Here we collect 12 crystals of space group P-3m1. For each, the volume per atom, elastic constant C44 and density were calculated with PET-OMAD-S, using UPET.

```
crystal       volume per atom (Å³)  C44 (GPa)  density (g/cm³)
BaMg2Bi2                     33.38      23.13            6.008
BaMg2Sb2                     31.59      27.63            4.514
BaMg2As2                     26.50      38.13            4.208
SnPb2S3                      25.01      46.39            6.965
BaSrPt2As2                   24.29      26.89            8.716
ZrCu2Bi2                     22.61       8.11            9.348
AlAg                         16.27      10.25            6.883
Lu2MgC2                      14.70      98.34            8.997
NbSnC2                       14.40      69.53            6.795
LaGa2N3                      11.92      56.85            7.437
Zr3Hf3Al6C10                 11.88     167.77            6.932
ZrW2N3                       10.49     162.84           13.212
```

The elastic constant C44 ranges from 8.11 GPa for ZrCu2Bi2 up to 167.77 GPa for Zr3Hf3Al6C10. There is a general tendency for the volume per atom to be smaller in crystals whose elastic constant C44 is higher. Compare BaMg2Sb2 with ZrCu2Bi2. Although the elastic constant C44 of BaMg2Sb2 (27.63 GPa) is higher than that of ZrCu2Bi2 (8.11 GPa), the volume per atom of BaMg2Sb2 (31.59 Å³) is larger than that of ZrCu2Bi2 (22.61 Å³). The 3 crystals that contain zirconium have a mean elastic constant C44 of 112.91 GPa, while the others have a mean of 44.13 GPa. For BaMg2As2 38.13 GPa, BaMg2Sb2 27.63 GPa, BaMg2Bi2 23.13 GPa, which differ only in one element from the same group, the elastic constant C44 decreases from each crystal to the next.